Results for crystals of space group Pnma that contain silicon: transverse speed of sound and minimum optical phonon frequency

This memo covers 10 crystals of space group Pnma that contain silicon. For each, transverse speed of sound and minimum optical phonon frequency were calculated with r2SCAN, using VASP.

| crystal | transverse speed of sound (km/s) | min. optical phonon at Γ (cm⁻¹) |
|---|---|---|
| PtSi | 2.5 | −29 |
| TaPtSi | 2.3 | 45 |
| NbPtSi | 2.8 | 73 |
| HfPtSi | 2.8 | 74 |
| HfRuSi | 3.0 | 95 |
| HfWSi | 3.0 | 100 |
| ZrPdSi | 3.6 | 105 |
| ZrMoSi | 3.9 | 132 |
| ZrNiSi | 4.0 | 142 |
| TiSi | 5.0 | 175 |

In most cases, a higher transverse speed of sound goes with a higher minimum optical phonon frequency. PtSi and TaPtSi go against this. PtSi has the higher transverse speed of sound (2.5 km/s against 2.3 km/s), yet its minimum optical phonon frequency is lower: −29 cm⁻¹ against 45 cm⁻¹.

Some frequencies in the table may be negative. These stand for imaginary modes, and the structure is then not stable in this form.